Calculated here with revPBE in GPAW 26.7.0: density of states near the Fermi level and Fermi velocity of 13 crystals of two elements, one row per crystal. Relaxation of the structures was done separately, with PBEsol, ahead of these runs. The column for mean atomic mass is fixed by each formula and was not calculated.

```
crystal           DOS within 0.2 eV of the Fermi level (states/eV per atom)  mean atomic mass (u)  mean Fermi velocity (×10⁵ m/s)
CsRb3 (Fm-3m)                                                          0.95                    97                           5.375
RbSe2 (I4/mmm)                                                         1.02                    81                           2.813
CuO (P4_2/mmc)                                                         0.56                    40                           2.949
SrBi (Cmcm)                                                            0.74                   148                           4.178
CrB (Cmcm)                                                             0.66                    31                           3.412
PtSn (NiAs type)                                                       0.36                   157                          10.007
CoSi2 (fluorite)                                                       0.34                    38                           7.495
IrRu (WC type)                                                         0.88                   147                           5.571
InPd (R-3m)                                                            0.39                   111                           8.380
TiCo (WC type)                                                         1.35                    53                           2.237
BAs (NiAs type)                                                        0.30                    43                          11.567
NbN (NiAs type)                                                        0.20                    53                           4.701
AuSn2 (fluorite)                                                       0.52                   145                           9.926
```

Of all entries, BAs comes out with the highest Fermi velocity (11.567 ×10⁵ m/s) and TiCo with the lowest Fermi velocity (2.237 ×10⁵ m/s). Sorting by Fermi velocity roughly reverses the order by density of states near the Fermi level, with a higher Fermi velocity usually meaning a lower density of states near the Fermi level. Not every pair follows the tendency. The Fermi velocity of AuSn2 is higher than that of NbN (9.926 ×10⁵ m/s versus 4.701 ×10⁵ m/s), while its density of states near the Fermi level of 0.52 states/eV per atom is higher than the 0.20 states/eV per atom of NbN.